Crystals that contain antimony and their calculated volumes per atom

Table 1 gives calculated values of volumes per atom for 14 crystals that contain antimony. The calculations used PBE and were run in the unnamed code. Mean atomic masses are fixed by the composition. They do not depend on the calculations.

<table>
<tr><th>crystal</th><th>volume per atom (Å³)</th><th>mean atomic mass (u)</th></tr>
<tr><td>SbC (Pnma)</td><td>15.95</td><td>66.9</td></tr>
<tr><td>InSbO2 (P6/mmm)</td><td>20.65</td><td>67.1</td></tr>
<tr><td>Ga4SbAs3 (P-4m2)</td><td>25.23</td><td>78.2</td></tr>
<tr><td>SbSe5 (P-3m1)</td><td>28.06</td><td>86.1</td></tr>
<tr><td>Ge2Sb (Pnnm)</td><td>26.42</td><td>89.0</td></tr>
<tr><td>Al2InSb3 (I-4m2)</td><td>32.12</td><td>89.0</td></tr>
<tr><td>Sb2S (P6/mmm)</td><td>26.37</td><td>91.9</td></tr>
<tr><td>Sb2As3 (R-3c)</td><td>28.50</td><td>93.7</td></tr>
<tr><td>GaSb (CsCl type)</td><td>23.57</td><td>95.7</td></tr>
<tr><td>Rb2NbSb2 (I4/mmm)</td><td>36.12</td><td>101.5</td></tr>
<tr><td>AlIn5Sb6 (P-4m2)</td><td>35.36</td><td>111.0</td></tr>
<tr><td>In4Sb3As (P3m1)</td><td>34.67</td><td>112.4</td></tr>
<tr><td>InSb (I4mm)</td><td>29.08</td><td>118.3</td></tr>
<tr><td>InSb5 (P4/mmm)</td><td>52.54</td><td>120.6</td></tr>
</table>

The data show a tendency for the mean atomic mass and the volume per atom to move together. A crystal with a higher mean atomic mass mostly has a larger volume per atom. A counterexample is found in GaSb and SbSe5. With 95.7 u against 86.1 u, GaSb has the higher mean atomic mass. With 23.57 Å³ against 28.06 Å³, its volume per atom is still smaller than that of SbSe5. At 52.54 Å³, the volume per atom of InSb5 is the largest in the set. At 15.95 Å³, that of SbC is the smallest. The 6 crystals that contain indium have a mean volume per atom of 34.07 Å³. The remaining crystals average 26.28 Å³.